**Crystals of space group P4/mmm: band gaps**

14 crystals of space group P4/mmm were calculated with PBE0@PBE in GPAW. The table gives their band gaps. The crystal structures had been relaxed with PBEsol before these calculations. Mean atomic mass comes from the formula, not from the calculations.

```
crystal      mean atomic mass (u)  band gap (eV)
NbAlPb2O6                    63.0            3.0
BaSrLi2Br6                   71.8            5.2
NaLaSn2O6                    49.5            4.0
BaSrF4                       50.2            9.5
CaSn2PbO6                    58.1            4.2
NbInPb2O6                    71.8            3.4
NbGaPb2O6                    67.3            3.4
SrMgO2                       36.0            4.2
Sr2ZrHfO6                    54.1            6.1
Ca6AsPN2                     37.4            2.4
K4HI3                        67.3            4.9
CsRbMg2F6                    38.1           10.0
Na4SeS                       33.8            3.9
SrLi4Se2Br2                  48.1            4.5
```

Knowing the band gap of an entry says little about its mean atomic mass in this table. Mean band gap: 3.3 eV for the 3 entries that contain niobium, 5.4 eV for the rest.